# Calculated values of minimum direct gaps across crystals that contain arsenic

We compute the minimum direct gaps of 6 crystals that contain arsenic with LDA, using ABINIT, and collect the results in the table below. The crystal structures come from a prior relaxation with PBE+D3(BJ). Unlike the other columns, the mean atomic mass is not a calculated result. It follows from the formula alone.

```json
[
  {"crystal": "NaAsNF", "structure": "R3m", "mean atomic mass (u)": 32.73, "minimum direct gap (eV)": 2.155},
  {"crystal": "AsF5", "structure": "I4/m", "mean atomic mass (u)": 28.32, "minimum direct gap (eV)": 3.751},
  {"crystal": "AsH4F", "structure": "Cmc2_1", "mean atomic mass (u)": 16.33, "minimum direct gap (eV)": 4.739},
  {"crystal": "AgAsNF", "structure": "R3m", "mean atomic mass (u)": 53.95, "minimum direct gap (eV)": 1.389},
  {"crystal": "As2S3", "structure": "R-3m", "mean atomic mass (u)": 49.20, "minimum direct gap (eV)": 0.638},
  {"crystal": "LiAsNF", "structure": "R3m", "mean atomic mass (u)": 28.72, "minimum direct gap (eV)": 2.342}
]
```

The mean atomic mass and the minimum direct gap run in opposite directions: where the mean atomic mass is higher, the minimum direct gap is usually smaller. AgAsNF and As2S3 illustrate a departure: the mean atomic mass is 53.95 u for AgAsNF and 49.20 u for As2S3, but the minimum direct gap of AgAsNF (1.389 eV) is larger than that of As2S3 (0.638 eV). With 4.739 eV, AsH4F reaches the largest minimum direct gap of the set. As2S3 marks the other end with 0.638 eV.